The elastic constant C33, elastic constant C12, volume per atom and shear modulus of 17 crystals of space group R3m that contain silicon were calculated with MACE-MPA-0 in MACE and are listed below.

```
crystal	C33 (GPa)	C12 (GPa)	volume per atom (Å³)	shear modulus (GPa)
Ga4SiPb	46.57	34	22.003	6
CoPdRu2Si8	193.22	135	14.897	11
CoNiRu2Si8	230.10	143	14.158	20
CdCu3SiSnO8	130.12	120	11.748	30
VSi2B	220.85	117	11.873	39
Si5Ge9	146.78	47	22.195	43
SiGe9	148.25	46	23.031	43
Si7Ge3	165.38	52	21.240	47
Co2Ni2IrSi10	283.13	139	13.636	53
HfCoSi2Ge2	244.76	84	16.249	55
Ti2Pt2SiGe	259.65	132	17.544	57
TiSiC2	230.10	155	11.787	59
NbVSiC	275.39	119	13.063	66
HfTiTa2Si4	176.83	51	16.985	70
TiV2Si2C5	245.67	143	11.508	76
Si6GeSnC6	271.32	90	12.420	82
TaSi7C8	441.63	128	11.027	119
```

Volume per atom: maximum 23.031 Å³ (SiGe9), minimum 11.027 Å³ (TaSi7C8). The elastic constant C12 tends to be lower where the volume per atom is larger.

CoNiRu2Si8 and CdCu3SiSnO8 go against this. CoNiRu2Si8 has the larger volume per atom (14.158 Å³ against 11.748 Å³), yet its elastic constant C12 is higher: 143 GPa against 120 GPa. CoPdRu2Si8 and VSi2B also depart from the tendency: the volume per atom of CoPdRu2Si8, 14.897 Å³, is larger than that of VSi2B, 11.873 Å³, but the elastic constant C12 of CoPdRu2Si8, 135 GPa, is higher than that of VSi2B, 117 GPa. Mean volume per atom: 11.961 Å³ for the 5 crystals that contain carbon, 17.130 Å³ for the rest.